# Survey of maximum zone-centre phonon frequency without LO shift, minimum optical phonon frequency, elastic constant C12 and elastic constant C11 across crystals of space group P4/mmm

This table gives the maximum zone-centre phonon frequency without LO shift, minimum optical phonon frequency, elastic constant C12 and elastic constant C11 of 14 crystals of space group P4/mmm. The values are results of calculations with SevenNet-l3i5 in SevenNet.

```
crystal    max. phonon at Γ, no LO shift (cm⁻¹)  min. optical phonon at Γ (cm⁻¹)  C12 (GPa)  C11 (GPa)
LaAlGa2S6                                   366                          −163.04      103.6       36.7
CsKSn2Br6                                   147                           −36.54        8.0       42.5
TlBiSeO                                     206                          −356.95       78.2       93.0
Ba2MnHgO4                                   422                            12.46       42.9      100.6
Cu7Ir                                       241                            94.97      153.8      190.3
Ti2AlRu                                     348                           131.27      147.9      192.2
CoPtSi4                                     361                           113.98      111.7      226.0
LaFeSO2                                     463                          −177.98      153.5      228.5
Ba2TiCrO6                                   474                          −194.06      110.8      241.2
Ba2MnSnO6                                   592                          −164.16       64.4      246.0
NbSeF2                                      474                            70.79        6.0      249.3
Ta2MnFe                                     249                            71.45      188.0      276.6
Sc2TiAlO6                                   833                          −343.46      161.3      306.3
Zr3HfN4                                     500                            99.64      212.0      402.7
```

Knowing the minimum optical phonon frequency of a crystal in this table does not tell us much about its elastic constant C12. The minimum optical phonon frequency reaches its maximum for Ti2AlRu and its minimum for TlBiSeO. The two values are 131.27 cm⁻¹ and −356.95 cm⁻¹. In minimum optical phonon frequency, NbSeF2 and Ta2MnFe are nearly alike, at 70.79 cm⁻¹ and 71.45 cm⁻¹. In elastic constant C12 they differ clearly, at 6.0 GPa and 188.0 GPa. Some frequencies in the table are listed as negative. These are imaginary frequencies by convention. They show that the structure is not stable in this form.